Calculations with PET-OMAD-S in UPET 0.3.1 supplied the mean nearest-neighbour distance and surface energy shown below for 9 films with (001) faces.

```
crystal	crystal structure	film	mean nearest-neighbour distance (Å)	surface energy (J/m²)
PbSe(001)	rock salt	15.6 Å	2.9394	0.25
ScAu2(001)	I4/mmm	13.2 Å	2.8522	1.56
Ta2WSi6(001)	C222	6.6 Å	2.5682	2.24
Mg2ZnSi2(001)	P2/c	10.0 Å	2.5480	0.82
Cu(001)	fcc	7.1 Å	2.4881	1.87
RhGe(001)	Pnma	12.9 Å	2.4268	1.69
NiGe(001)	Pnma	11.5 Å	2.3329	1.48
Ta2NbC3(001)	I4/mmm	20.0 Å	2.1773	1.55
AlWO4(001)	P2_1/c	10.0 Å	1.8679	1.49
```

The mean nearest-neighbour distance ranges from 1.8679 Å for AlWO4(001) to 2.9394 Å for PbSe(001). The values give no sign of a systematic link between the surface energy and the mean nearest-neighbour distance.